### Computed Young's modulus and maximum zone-centre phonon frequency without LO shift for crystals of space group Immm

Below are 11 crystals of space group Immm with their Young's modulus and maximum zone-centre phonon frequency without LO shift, each calculated with r2SCAN using the unnamed plane-wave code.

| crystal | Young's modulus (GPa) | max. phonon at Γ, no LO shift (cm⁻¹) |
|---|---|---|
| Na3Ag2Cl5 | 37 | 221 |
| La5As4P | 110 | 237 |
| Mg2SnSe3 | 86 | 238 |
| VNi2 | 250 | 280 |
| YSc2N3 | 352 | 557 |
| Sc2InN3 | 327 | 560 |
| Li2NiO2 | 148 | 635 |
| Hf2GeSnO8 | 280 | 802 |
| PdW2B2 | 350 | 811 |
| MoB4 | 589 | 877 |
| Si3SnO8 | 406 | 944 |

In this table, Si3SnO8 has the highest maximum zone-centre phonon frequency without LO shift, at 944 cm⁻¹, and Na3Ag2Cl5 the lowest, at 221 cm⁻¹. Crystals with a higher Young's modulus mostly have a higher maximum zone-centre phonon frequency without LO shift as well, though the trend is not strict. One exception is YSc2N3, with a Young's modulus of 352 GPa and a maximum zone-centre phonon frequency without LO shift of 557 cm⁻¹, compared with Hf2GeSnO8, with a Young's modulus of 280 GPa and a maximum zone-centre phonon frequency without LO shift of 802 cm⁻¹. Its Young's modulus is higher, but its maximum zone-centre phonon frequency without LO shift is lower. If we split the table, the 3 crystals that contain oxygen come to a mean maximum zone-centre phonon frequency without LO shift of 794 cm⁻¹, compared with 473 cm⁻¹ for the remaining ones.